Films that contain phosphorus, with calculated ionisation energy and mean nearest-neighbour distance

Below are 19 films that contain phosphorus. For each, the table gives ionisation energy and mean nearest-neighbour distance as calculated with LDA in CP2K 2026.2.

| crystal | crystal structure | film | ionisation energy (eV) | mean nearest-neighbour distance (Å) |
|---|---|---|---|---|
| GaIn2P3(010) | Imm2 | 18.2 Å | 5.2 | 2.41 |
| GaP(110) | zinc blende | 3.9 Å | 5.7 | 2.27 |
| Al3AsP2(100) | Pmn2_1 | 3.9 Å | 6.1 | 2.29 |
| Zn7Al7Sb2P5S7(11-20) | – | 13 Å, Sb at the surface | 5.6 | 2.31 |
| YPO4(110) | I4_1/amd | 12.2 Å | 7.7 | 1.66 |
| Al2PN(11-20) | P3m1 | 3.5 Å | 5.9 | 1.89 |
| GaTlAsP(11-20) | R3m | 6.2 Å | 5.2 | 2.41 |
| GaInP2(11-20) | R3m | 7.9 Å | 5.2 | 2.30 |
| Zn2Ge2As3P(110) | – | 8 Å, P at the surface | 5.1 | 2.34 |
| Ga3As2P(010) | Imm2 | 11.8 Å | 5.0 | 2.36 |
| In3SbAsP(100) | Imm2 | 4.3 Å | 4.9 | 2.56 |
| ZnAlPS(11-20) | – | 13 Å, P at the surface | 5.9 | 2.29 |
| Zn7Al7P5S7N2(11-20) | – | 13 Å, N at the surface | 5.5 | 2.18 |
| Al2GaAs2P(010) | Imm2 | 5.9 Å | 5.4 | 2.38 |
| Zn7Al7As2P5S7(11-20) | – | 13 Å, As at the surface | 5.8 | 2.30 |
| Ga2AsP(11-20) | P3m1 | 5.9 Å | 5.6 | 2.34 |
| AlGaSbP(11-20) | R3m | 6.2 Å | 5.2 | 2.41 |
| BP(110) | zinc blende | 6.4 Å | 5.9 | 1.89 |
| B6P(0001) | R-3m | 7.9 Å | 5.6 | 1.71 |

There is a tendency here. Crystals with a larger mean nearest-neighbour distance usually have a lower ionisation energy. Compare Al3AsP2(100) with B6P(0001). Al3AsP2(100) has the larger mean nearest-neighbour distance (2.29 Å against 1.71 Å), but its ionisation energy is higher (6.1 eV against 5.6 eV).

The 3 crystals that contain indium have a mean ionisation energy of 5.1 eV. The others have a mean ionisation energy of 5.7 eV. YPO4(110) has the highest ionisation energy in the table, 7.7 eV. In3SbAsP(100) has the lowest ionisation energy, 4.9 eV.